**Data brief on crystals of space group Fmm2: volume per atom and density**

For 15 crystals of space group Fmm2, I give the volume per atom and density below. These are calculated values, obtained with PBEsol as implemented in VASP.

| crystal | volume per atom (Å³) | density (g/cm³) |
|---|---|---|
| Li2NiSiO4 | 10.0 | 3.43 |
| Co5Cu3 | 10.7 | 9.37 |
| Al2Ni3Cu2Rh | 11.8 | 8.09 |
| NbW2Si4Ge2 | 14.2 | 9.32 |
| LaNi2SiGe | 16.4 | 7.24 |
| Li2VS2 | 16.5 | 2.59 |
| Al2B2SbP3 | 17.3 | 3.49 |
| CuPd5As2P2 | 17.4 | 7.70 |
| Au12Pb3Sb | 20.2 | 15.99 |
| ZnCu2SnSe2S2 | 21.0 | 5.27 |
| MgZn3Se2S2 | 21.6 | 4.25 |
| Ga2Ag2SeS3 | 21.6 | 5.09 |
| Ga3InSb2P2 | 25.4 | 5.14 |
| Ga2Tl2TeSe2S | 25.9 | 6.93 |
| CdAg2GeTe4 | 31.3 | 6.05 |

The volume per atom is largest for CdAg2GeTe4 and smallest for Li2NiSiO4, at 31.3 Å³ and 10.0 Å³ respectively. The volume per atom does not follow the density in any clear way here. Density depends on two quantities only: the mean atomic mass and the volume per atom. Dividing the first, in u, by the second, in Å³, and multiplying by 1.6605 yields g/cm³. Averaged over the 3 crystals that contain nickel, the volume per atom is 12.7 Å³, against 20.3 Å³ for the rest.